### Work function and density of states near the Fermi level of films that contain copper

We calculate the work function and density of states near the Fermi level of 10 films that contain copper with PBE+rVV10L, using VASP, and collect the results below. The crystal structures come from an earlier relaxation with PBE.

```
crystal            crystal structure                     film  work function (eV)  DOS within 0.2 eV of the Fermi level (states/eV per atom)
CuAuSn8(010)                    C222                   17.7 Å                 4.1                                                       0.51
Al6Cu4Ag2Pt3(001)                  –  13 Å, Ag at the surface                 3.8                                                       0.32
Al2Cu2Pt(001)                      –  13 Å, Cu at the surface                 3.9                                                       0.30
MgZnCuO3(001)                      –   9 Å, Cu at the surface                 5.7                                                       0.75
Al4CuRu(100)                  P4/nmm                    4.1 Å                 4.4                                                       0.61
CoCu(11-20)                     R-3m                    6.2 Å                 4.6                                                       1.05
Al2CuIr(110)                    Cmme                    4.3 Å                 4.7                                                       0.59
CuAg2(0001)                        –  14 Å, Cu at the surface                 4.4                                                       0.32
Al6Co2Cu4Pt3(001)                  –  13 Å, Co at the surface                 4.3                                                       0.65
Al6Ni2Cu4Pt3(001)                  –  13 Å, Ni at the surface                 4.3                                                       0.32
```

MgZnCuO3(001) has the largest work function in the table, at 5.7 eV, and Al6Cu4Ag2Pt3(001) the smallest, at 3.8 eV. Crystals with a higher density of states near the Fermi level mostly have a larger work function as well.

One exception is CuAuSn8(010) compared with CuAg2(0001). Its density of states near the Fermi level is higher (0.51 states/eV per atom against 0.32 states/eV per atom), while its work function is smaller (4.1 eV against 4.4 eV). For the 4 crystals that contain platinum, the work function averages 4.1 eV. The rest average 4.7 eV.